This data set holds 9 crystals that contain yttrium with their elastic constant C13 and Grüneisen parameter, all calculated with PET-OMAD-S using UPET.

| crystal | structure | C13 (GPa) | Grüneisen parameter at 300 K |
|---|---|---|---|
| YAu2 | I4/mmm | 78 | 2.26 |
| Y2ScAlN4 | R-3m | 96 | 2.19 |
| LiYSe2 | R-3m | 22 | 2.17 |
| YZn5 | P6/mmm | 58 | 1.97 |
| YCu | CsCl type | 48 | 1.55 |
| YC2 | I4/mmm | 20 | 1.55 |
| YCo2B2 | I4/mmm | 85 | 1.18 |
| YVO4 | I4_1/amd | 84 | 0.68 |
| YCuO2 | R-3m | 89 | 0.43 |

Across these crystals, the Grüneisen parameter and the elastic constant C13 varied without any clear relation to each other. Y2ScAlN4 and LiYSe2 showed that a similar Grüneisen parameter (2.19 against 2.17) need not mean a similar elastic constant C13: they had 96 GPa and 22 GPa. Y2ScAlN4 came out with the highest elastic constant C13 (96 GPa), while YC2 had the lowest (20 GPa).